# Calculated distance to the site's neighbours and change in volume per atom for point defects in crystals that contain silicon

For 13 point defects in crystals that contain silicon, the table reports the distance to the site's neighbours and change in volume per atom, computed at the LDA level in CP2K.

| crystal | crystal structure | defect | mean distance to neighbours (Å) | change in volume (%) |
|---|---|---|---|---|
| Si7Ge | Amm2 | In-doped, cell of 32 atoms | 2.5182 | 1.4 |
| Si3Ge5 | Cm | 16.7% Sb | 2.5832 | 4.1 |
| Si3Ge2SnC2 | Pm | 12.5% P | 2.3561 | 3.4 |
| Si7Ge3 | Cm | Bi-doped, cell of 30 atoms | 2.6311 | 1.9 |
| Si3Ge3Sn2 | P3m1 | 16.7% As | 2.4410 | 1.6 |
| Si2GeC | P6_3mc | 25% Ga | 2.0282 | 2.7 |
| Si3Ge4C | P3m1 | Ga-doped, cell of 32 atoms | 2.3053 | 0.0 |
| Si4Ge5Sn3 | P3m1 | 11.1% Al | 2.4188 | -1.2 |
| CoNi3Si8 | Pm-3m | 12.5% Al | 2.3468 | 1.0 |
| Si6SnC | P-42m | Sb-doped, cell of 32 atoms | 2.3897 | 2.3 |
| Si4Ge5Sn | I-4m2 | 12.5% Al | 2.4295 | 1.1 |
| Si5PbC6 | P3m1 | 16.7% N | 1.8241 | 5.9 |
| Si2Ge | Cm | 12.5% Mg | 2.6143 | 4.8 |

Within the present data, the change in volume per atom gives little indication of the distance to the site's neighbours.